For each of 13 point defects in crystals that contain aluminium, the distance to the site's neighbours and change in volume per atom were calculated with PBEsol using the unnamed code and are given in the table below.

| crystal | crystal structure | defect | mean distance to neighbours (Å) | change in volume (%) |
|---|---|---|---|---|
| MgAl2O4 | spinel | P-doped, cell of 56 atoms | 2.335 | 2.55 |
| AlGaInP3 | C222_1 | Cd-doped, cell of 24 atoms | 2.507 | 1.55 |
| Al4GaInN6 | Cm | C-doped, cell of 48 atoms | 1.993 | 0.71 |
| Al3Ni | Cmmm | Ge-doped, cell of 32 atoms | 2.721 | 0.18 |
| AlAs | NiAs type | Ge-doped, cell of 72 atoms | 2.645 | 0.13 |
| Al6Co3NiRu2 | Pmmm | Ga-doped, cell of 24 atoms | 2.664 | 0.12 |
| Al4Ag3 | I4/mmm | Au-doped, cell of 35 atoms | 2.889 | 0.04 |
| Sc2AlN3 | P4/mmm | O-doped, cell of 48 atoms | 2.223 | -0.13 |
| Al2Ru | Fddd | 6.25% Mn | 2.601 | -0.32 |
| ScAl2 | cubic Laves | Zr-doped, cell of 24 atoms | 3.140 | -0.42 |
| TiAlRu2 | Heusler | V-doped, cell of 32 atoms | 2.573 | -0.51 |
| Al | I4/mmm | 1.56% Ir | 2.762 | -0.94 |
| GaAlAs2 | R3m | Ni-doped, cell of 28 atoms | 2.308 | -1.36 |

The extremes of change in volume per atom are 2.55 % for P-doped MgAl2O4 and -1.36 % for Ni-doped GaAlAs2. In this table, the change in volume per atom and the distance to the site's neighbours show no clear relation.